Calculated lattice parameter b, formation energy and lattice parameter c of crystals of space group C222 that contain phosphorus

This table covers 6 crystals of space group C222 that contain phosphorus. For each of them it gives the lattice parameter b, formation energy and lattice parameter c. The values come from PET-MAD-S 1.6 calculations run in UPET.

| crystal | b (Å) | formation energy (eV/atom) | c (Å) |
|---|---|---|---|
| Al3AsP2 | 16.63 | −0.690 | 5.54 |
| Ga2In4As4PN | 17.24 | −0.287 | 5.73 |
| In6AsP5 | 17.80 | −0.374 | 5.94 |
| In3AsP2 | 17.90 | −0.374 | 5.98 |
| In3As2P | 18.10 | −0.375 | 6.03 |
| In3SbP2 | 18.28 | −0.283 | 6.14 |

Sorted by lattice parameter b, the table starts with Al3AsP2 at 16.63 Å. It ends with In3SbP2 at 18.28 Å. The order by lattice parameter b and the order by lattice parameter c are identical for every crystal in the table.